This page collects calculated formation energy and mean nearest-neighbour distance for 9 crystals that contain tungsten. The calculations used LDA in SIESTA 5.4.2.

| crystal | structure | formation energy (eV/atom) | mean nearest-neighbour distance (Å) |
|---|---|---|---|
| WMoSe6 | Amm2 | 0.0204 | 2.39 |
| ZrVW | Imma | -0.0808 | 2.75 |
| HfV2WO8 | Pmmm | -2.9621 | 1.95 |
| MgCdW2O8 | P2 | -2.5081 | 1.89 |
| Al5CuWMo | P4/mmm | -0.2167 | 2.63 |
| VW | Fd-3m | -0.0929 | 2.64 |
| WMoS4 | Pmn2_1 | -0.9709 | 2.40 |
| NbW2MoC4 | Cmm2 | -0.2664 | 2.18 |
| W2Te3Se | Imm2 | -0.1129 | 2.66 |

On the whole, the mean nearest-neighbour distance is larger in crystals whose formation energy is higher. WMoSe6 breaks the pattern when set beside W2Te3Se. Its formation energy is higher (0.0204 eV/atom against -0.1129 eV/atom). Its mean nearest-neighbour distance, however, is smaller (2.39 Å against 2.66 Å).